## Crystals that contain nitrogen: maximum atomic spin moments

This table presents the maximum atomic spin moments of 11 crystals that contain nitrogen. The values were computed with r2SCAN using GPAW. The atomic positions and cell shapes had been optimized beforehand with PBE. Mean atomic masses are fixed by the chemical formula and therefore require no calculation.

```
crystal,max. spin moment of an atom (μB),mean atomic mass (u)
Cr2CN (P-3m1),2.27,32.50
CrN (rock salt),2.69,33.00
FeN (rock salt),3.12,34.93
RbScFeN2 (P-4m2),3.27,42.86
AlFeAsN (P3m1),3.64,42.94
RbScCuN2 (P-4m2),0.37,44.40
Fe2Co2N (P4/mmm),2.76,48.71
Mn3GaN (Pm-3m),2.88,49.71
Fe3RhN (Pm-3m),2.92,56.89
Fe2CoRhN (P4/mmm),2.91,57.51
Nb2CrWN4 (P-3m1),2.63,59.71
```

Among the crystals in the table, AlFeAsN has the largest maximum atomic spin moment, at 3.64 μB, while RbScCuN2 has the smallest, at 0.37 μB. Knowing the mean atomic mass of a crystal in the table gives little indication of its maximum atomic spin moment. Averaged over the 6 crystals that contain iron, the maximum atomic spin moment is 3.10 μB. For the remaining crystals the average is 2.17 μB. Calculations of this kind do not show whether all of these crystals can be made, and some of them exist only on paper.